## Elastic constant C11, elastic constant C44, elastic constant C13 and lattice parameter a of crystals of space group P3m1 that contain nitrogen

The table lists elastic constant C11, elastic constant C44, elastic constant C13 and lattice parameter a for 16 crystals of space group P3m1 that contain nitrogen. All values were calculated with PET-OMAD-S in UPET.

| crystal | C11 (GPa) | C44 (GPa) | C13 (GPa) | a (Å) |
|---|---|---|---|---|
| GaIn2As2N | 37.46 | 23.19 | 46.71 | 3.93 |
| In6AsPN4 | 129.98 | 30.10 | 65.89 | 3.73 |
| Al3P2N | 150.79 | 40.69 | 62.46 | 3.60 |
| Al5GaAs2N4 | 172.55 | 50.40 | 83.10 | 3.35 |
| AlW2N3 | 316.92 | 53.00 | 197.96 | 2.95 |
| AlGaIn2N4 | 244.96 | 56.18 | 92.93 | 3.33 |
| Al2GaPN2 | 212.57 | 62.57 | 71.92 | 3.33 |
| Ga5BP2N4 | 246.88 | 69.51 | 73.10 | 3.26 |
| HfTiNb2C2N2 | 472.55 | 95.47 | 134.31 | 3.05 |
| AlGa2BN4 | 292.01 | 97.15 | 118.18 | 3.03 |
| InB2N3 | 323.07 | 108.54 | 124.35 | 2.86 |
| TaWMo3N5 | 515.21 | 109.44 | 245.27 | 2.87 |
| HfTi2TaN4 | 486.16 | 117.78 | 141.59 | 2.98 |
| ZrHf2MoN4 | 391.26 | 127.67 | 196.07 | 3.04 |
| Zr2TaC2N | 440.09 | 179.88 | 163.13 | 3.22 |
| ZrW2MoN4 | 527.36 | 273.00 | 208.88 | 2.87 |

At the top of the range in lattice parameter a stands GaIn2As2N with 3.93 Å. At the bottom stands InB2N3 with 2.86 Å. Crystals with a higher elastic constant C11 mostly have a smaller lattice parameter a. Compare HfTiNb2C2N2 with AlW2N3. HfTiNb2C2N2 has the higher elastic constant C11, 472.55 GPa against 316.92 GPa, and still its lattice parameter a of 3.05 Å is larger than the 2.95 Å of AlW2N3. The tendency also fails for HfTi2TaN4 and InB2N3. Although HfTi2TaN4 has the higher elastic constant C11 of the two (486.16 GPa versus 323.07 GPa), its lattice parameter a is larger: 2.98 Å against 2.86 Å. The mean lattice parameter a is 3.67 Å among the 3 crystals that contain arsenic and 3.11 Å among the others.